# Calculated effective electron mass, lattice parameter a and minimum direct gap for crystals with the spinel structure that contain sulfur

This table covers 8 crystals with the spinel structure that contain sulfur. It shows effective electron mass, lattice parameter a and minimum direct gap. Each value is a PBE result from VASP 6.6.1.

| crystal | electron mass (mₑ) | a (Å) | minimum direct gap (eV) |
|---|---|---|---|
| Lu2HgS4 | 0.1 | 11.146 | 0.4 |
| In2CdS4 | 0.1 | 11.021 | 1.1 |
| La2CdS4 | 0.3 | 11.778 | 1.1 |
| Lu2CdS4 | 0.2 | 11.113 | 1.2 |
| CaSc2S4 | 0.6 | 11.052 | 2.0 |
| CaY2S4 | 0.5 | 11.505 | 2.5 |
| CaAl2S4 | 0.5 | 10.604 | 2.7 |
| CaLu2S4 | 0.5 | 11.327 | 2.7 |

Knowing the minimum direct gap of a crystal here does not help predict its lattice parameter a. La2CdS4 has the largest lattice parameter a in the table, at 11.778 Å. CaAl2S4 has the smallest lattice parameter a, at 10.604 Å.